### Crystals of space group Amm2 that contain oxygen: maximum zone-centre phonon frequency without LO shift and minimum optical phonon frequency

We consider 15 crystals of space group Amm2 that contain oxygen. Their maximum zone-centre phonon frequency without LO shift and minimum optical phonon frequency, given in the table, are results of PET-OMat-S calculations carried out in UPET 0.3.1. The mean atomic mass requires no calculation of the kind described above, since it is fixed by the formula.

| crystal | max. phonon at Γ, no LO shift (cm⁻¹) | mean atomic mass (u) | min. optical phonon at Γ (cm⁻¹) |
|---|---|---|---|
| TiWO5 | 806.9 | 45 | −364.01 |
| TaSb2PO10 | 1002.1 | 44 | −244.50 |
| GeSnO3 | 662.1 | 48 | −218.75 |
| MgV2SnO8 | 826.3 | 31 | −202.38 |
| VGe2SbO6 | 850.4 | 41 | −154.09 |
| Li12Sc4SO11 | 671.3 | 17 | −130.83 |
| VSn2SbO6 | 795.7 | 51 | −118.12 |
| NaZr2FeO6 | 794.5 | 36 | −77.84 |
| TaNb2VO10 | 957.0 | 41 | −70.51 |
| Li12Ga4SO11 | 675.0 | 20 | −69.66 |
| Hf2NbSnO8 | 672.7 | 58 | −47.07 |
| Zn2CdSnO4 | 505.5 | 53 | −37.08 |
| TaW2O8 | 872.7 | 62 | −35.57 |
| WSnO5 | 862.9 | 55 | 27.07 |
| MgZn2CdO4 | 556.2 | 41 | 53.15 |

In this table, the maximum zone-centre phonon frequency without LO shift and the minimum optical phonon frequency show no clear relation to each other. Averaged over the 3 crystals that contain tantalum, the maximum zone-centre phonon frequency without LO shift is 943.9 cm⁻¹. For the remaining crystals the mean is 723.3 cm⁻¹. The phonon frequencies in the table include negative values. These correspond to imaginary frequencies, so the structure cannot be regarded as stable in this form. Calculations of this kind leave open whether every one of these crystals can be made, and some of them exist only on paper.